**Results for crystals of space group Fd-3m: density and volume per atom**

Calculated density and volume per atom are given for 7 crystals of space group Fd-3m. The calculations used SevenNet-l3i5 and were run in SevenNet.

| crystal | density (g/cm³) | volume per atom (Å³) |
|---|---|---|
| Mn2Sb2O7 | 5.989 | 11.73 |
| Co3S4 | 5.046 | 14.34 |
| AuPb4 | 10.227 | 33.31 |
| LiSi | 1.917 | 15.17 |
| Co | 8.511 | 11.50 |
| Co3O4 | 5.910 | 9.67 |
| Rh2Bi2O7 | 8.695 | 12.77 |

The largest volume per atom in the table belongs to AuPb4 (33.31 Å³), the smallest to Co3O4 (9.67 Å³). The density and the volume per atom show no consistent trend with respect to each other here.

The density follows from mean atomic mass over volume per atom. For mass in u and volume in Å³, a factor of 1.6605 converts the result to g/cm³. A mean volume per atom of 11.39 Å³ is found for the 3 crystals that contain oxygen, and one of 18.58 Å³ for the rest.